Calculated Poisson's ratio and volume per atom of crystals that contain sulfur

We calculated the Poisson's ratio and volume per atom of 11 crystals that contain sulfur with Stillinger-Weber, using LAMMPS, and the results are collected in the following table.

```
crystal       structure  Poisson's ratio  volume per atom (Å³)
Hg6TeSe3S2         P3m1           0.3467                27.871
ZnHg2SeS2            Cm           0.3409                24.229
Hg4Se3S              Pm           0.3387                27.345
Zn3CdHgS5           R3m           0.3325                21.735
Zn8Te4Se3S        I-4m2           0.3193                25.273
Zn10TeSe8S           Cm           0.3130                23.097
Cd5Hg3Te6SeS         P1           0.3104                31.821
CdHgSeS            Ima2           0.2922                26.407
CdHgS2               Cm           0.2865                24.983
Cd5Hg2TeS6          R3m           0.2793                26.067
ZnCdSeS            Pmm2           0.2750                23.747
```

Among the crystals considered, Hg6TeSe3S2 has the highest Poisson's ratio (0.3467) and ZnCdSeS the lowest (0.2750). In the present data, the Poisson's ratio gives no reliable indication of the volume per atom. For Zn10TeSe8S and Cd5Hg3Te6SeS, the Poisson's ratio is almost equal (0.3130 and 0.3104), but the volume per atom is 23.097 Å³ and 31.821 Å³, respectively.